A table of point defects in crystals that contain silicon with their maximum atomic spin moment and gap between filled and empty levels

For 21 point defects in crystals that contain silicon, the maximum atomic spin moment and gap between filled and empty levels given below were calculated with HSE06 using VASP 6.6.1. Each crystal structure had been relaxed with r2SCAN beforehand.

```
crystal     crystal structure                                               defect  max. spin moment of an atom (μB)  gap between filled and empty levels (eV)
CoSi                    P2_13                                               25% Be                              0.72                                       0.0
CdSiP2                  I-42d                            V-doped, cell of 40 atoms                              2.48                                       1.3
SiGeN2O                    Cc                                               25% Ga                              0.22                                       0.0
YSiTe3                      –           Si-on-Te antisite, sheet, cell of 40 atoms                              0.44                                       1.4
Si2GeSnO8                Cmm2           Si vacancy (site 1 of 2), cell of 23 atoms                              0.56                                       0.1
Si5GeN8                   I-4  N vacancy (next to 1 Ge and 2 Si), cell of 27 atoms                              0.18                                       1.2
HfSiO4               I4_1/amd                           Zn-doped, cell of 48 atoms                              0.34                                       0.8
Si2Ge3SnN8                 Pm                     N interstitial, cell of 29 atoms                              0.40                                       2.5
CaLi2SiO4               I-42m                         Ca vacancy, cell of 31 atoms                              0.37                                       0.8
Si3Ge2SnN8                 Pm                           Cr-doped, cell of 28 atoms                              1.94                                       2.6
SiC                    P6_3mc                           Mo-doped, cell of 48 atoms                              1.59                                       1.2
SiSn6O8                 F-43m                           Ga-doped, cell of 30 atoms                              0.35                                       1.0
SnSiO4                 C222_1                           Ga-doped, cell of 24 atoms                              0.19                                       0.3
Si3Ge3N8                   Cc            N vacancy (site 6 of 8), cell of 27 atoms                              0.18                                       1.3
Mg2SiSnO6                  R3                           Sb-doped, cell of 40 atoms                              0.26                                       0.8
Si3N4                  P6_3/m                           Li-doped, cell of 42 atoms                              0.55                                       0.0
HfSiC2                    R3m                            B-doped, cell of 28 atoms                              0.18                                       0.0
SiGe                       Cm                           Mn-doped, cell of 30 atoms                              3.96                                       0.0
MgSiN2                 Pna2_1                            B-doped, cell of 32 atoms                              0.38                                       0.6
MgSiO3                   C2/c                           Sb-doped, cell of 60 atoms                              0.36                                       1.9
SrSiO3       cubic perovskite                           Sb-doped, cell of 40 atoms                              0.35                                       0.3
```

In this table, the gap between filled and empty levels and the maximum atomic spin moment show no clear relation.